Summary of minimum optical phonon frequency and Young's modulus in crystals of four elements

For 13 crystals of four elements, we calculated the minimum optical phonon frequency and Young's modulus with SevenNet-0, using SevenNet, and collect the results here.

```
crystal	min. optical phonon at Γ (cm⁻¹)	Young's modulus (GPa)
SiGe2SnO8 (Cmmm)	154.1	290
ZrTa5Si3C3 (Cm)	71.6	182
Mg4ZnCdO6 (P-3m1)	68.6	177
Sr4TaRhO8 (C2/m)	61.7	143
ZrNiRuSi2 (I-4m2)	114.6	117
Lu2NbVO8 (I-4)	94.8	98
Li2VInO4 (P2/m)	69.0	97
Be3HgSe2S2 (P3m1)	36.0	73
MnZnCrAl9 (P-6m2)	-44.6	69
GeSnTe2O2 (Cmmm)	-156.8	65
Al2In4Sb5As (P3m1)	21.6	35
InAgIr4O8 (F-43m)	34.3	29
CoNiRuGe6 (P3m1)	36.6	20
```

On the whole, entries whose Young's modulus is higher also show a higher minimum optical phonon frequency. Compare MnZnCrAl9 and CoNiRuGe6: MnZnCrAl9 has the higher Young's modulus, 69 GPa against 20 GPa, yet its minimum optical phonon frequency of -44.6 cm⁻¹ is lower than the 36.6 cm⁻¹ found for CoNiRuGe6. Taken as a group, the 3 crystals that contain silicon have a mean Young's modulus of 196 GPa, while the others have one of 81 GPa. In this set, the Young's modulus is highest for SiGe2SnO8 (290 GPa) and lowest for CoNiRuGe6 (20 GPa). Imaginary phonon frequencies appear in the table as negative numbers. Their presence means this form of the structure is not stable.